# Crystals of space group Pnma: band gaps

For 7 crystals of space group Pnma, the table gives the band gaps as calculated with r2SCAN in VASP 6.6.1. The crystal structures used here are relaxed beforehand with PBE. Unlike the other values, the mean atomic mass follows directly from the formula.

```
crystal  band gap (eV)  mean atomic mass (u)
GaAu             0.000                   133
BaI2             3.958                   130
TlPbBr3          3.134                   130
InBiO3           2.833                    74
NiAgP            0.000                    66
CrAs             0.000                    63
CaF2             8.322                    26
```

The mean atomic mass does not follow the band gap in any clear way here.